**Point defects in crystals that contain niobium: defect formation energy, maximum shift of a host atom and outward shift of the neighbours**

Using MACE-MPA-0 in MACE, we obtained the defect formation energy, maximum shift of a host atom and outward shift of the neighbours of 15 point defects in crystals that contain niobium. The table shows them.

| crystal | crystal structure | defect | defect formation energy (eV) | max. shift of a host atom (Å) | mean outward shift of neighbours (Å) |
|---|---|---|---|---|---|
| K3Ta2NbO9 | P4/mmm | O vacancy (site 2 of 4), cell of 29 atoms | 4.88 | 0.18 | 0.18 |
| Ta2Nb4C3 | Cm | Nb vacancy (site 4 of 4), cell of 26 atoms | 4.33 | 0.07 | 0.05 |
| TiNbRu2O8 | Cmmm | O vacancy (next to 1 Nb, 1 Ru and 1 Ti), cell of 23 atoms | 3.55 | 0.34 | 0.28 |
| Ti2NbCo8W | Pmm2 | Ti vacancy (next to 12 Co, 2 Nb and 2 Ti), cell of 23 atoms | 3.09 | 0.27 | -0.02 |
| TiNbAl2Ru4 | R-3m | Ru-on-Ti antisite, cell of 32 atoms | 2.71 | 0.02 | -0.02 |
| Ta7Nb9 | Pm-3m | Ta vacancy (site 2 of 3), cell of 31 atoms | 2.58 | 0.08 | -0.08 |
| Nb4Co4Sn3Pb | P-43m | Co vacancy, cell of 23 atoms | 2.26 | 0.15 | -0.03 |
| Nb2AlCu | Pmmm | Nb-on-Al antisite, cell of 32 atoms | 1.39 | 0.04 | 0.02 |
| Nb4GaSe8 | F-43m | Ga-on-Nb antisite, cell of 26 atoms | 1.30 | 0.15 | 0.02 |
| TiNbN2 | P-6m2 | Nb-on-Ti antisite, cell of 36 atoms | 1.23 | 0.03 | 0.03 |
| TaNbO5 | Pmm2 | Nb-on-Ta antisite, cell of 28 atoms | 1.05 | 0.03 | 0.01 |
| Nb2Al3Ni | P6_3/mmc | Al-on-Ni antisite, cell of 36 atoms | 0.84 | 0.13 | 0.12 |
| NbCrW2P2 | P4mm | W-on-Nb antisite, cell of 24 atoms | 0.79 | 0.04 | -0.01 |
| TiTa2NbC4 | R3m | C vacancy (next to 6 Ta), cell of 31 atoms | 0.43 | 0.06 | 0.03 |
| Nb2MoN3 | P-6m2 | Nb-on-Mo antisite, cell of 24 atoms | -1.22 | 0.04 | 0.03 |

We find no clear link between maximum shift of a host atom and outward shift of the neighbours in these crystals. For outward shift of the neighbours, the O vacancy in TiNbRu2O8 stands at the top with 0.28 Å. The Ta vacancy in Ta7Nb9 stands at the bottom with -0.08 Å.

The defects are neutral, and their energies are given for exchange of atoms with the pure elements.